## Computed lattice parameter a and density of selected crystals of space group I4_1md that contain sulfur

The table lists the lattice parameter a and density of 11 crystals of space group I4_1md that contain sulfur, as calculated at the r2SCAN level with the unnamed plane-wave code. Unlike the other quantities, the mean atomic mass follows from the composition alone and was not obtained from the calculations.

| crystal | a (Å) | density (g/cm³) | mean atomic mass (u) |
|---|---|---|---|
| LuCuSeS | 5.3581 | 7.11 | 87 |
| LuAuSeS | 5.3911 | 8.88 | 121 |
| LuAgSeS | 5.4582 | 7.33 | 98 |
| NaLuSeS | 5.5803 | 5.69 | 77 |
| Al2S3 | 6.7406 | 2.07 | 30 |
| Ga2S3 | 6.7777 | 3.20 | 47 |
| Al2TeS2 | 7.1122 | 3.17 | 49 |
| Ga2TeS2 | 7.1394 | 4.22 | 66 |
| In2S3 | 7.2923 | 3.51 | 65 |
| In2TeS2 | 7.6251 | 4.34 | 84 |
| VGeS4 | 8.0581 | 3.67 | 42 |

The extremes of the density are given by LuAuSeS with 8.88 g/cm³ at the upper end and by Al2S3 with 2.07 g/cm³ at the lower end. A tendency is observed for the density to be higher where the mean atomic mass is higher. Not every pair fits. For Al2TeS2 the mean atomic mass is 49 u and the density is 3.17 g/cm³. For VGeS4 they are 42 u and 3.67 g/cm³. The density of Al2TeS2 is lower, although its mean atomic mass is higher. Although heavier atoms are found in Al2TeS2 than in VGeS4, Al2TeS2 is the less dense of the two. This is explained by the space the atoms occupy: the volume per atom is 25.8 Å³ for Al2TeS2 against 19.0 Å³ for VGeS4. As density is the mean atomic mass divided by the volume per atom, the larger volume outweighs the heavier atoms. When the crystals are divided according to whether they contain selenium, mean densities of 7.25 g/cm³ (for the 4 that do) and 3.45 g/cm³ (for the others) are found. Descending one group in the series Al2S3 2.07 g/cm³, Ga2S3 3.20 g/cm³, In2S3 3.51 g/cm³, with all other elements unchanged, leads to a higher density at each step.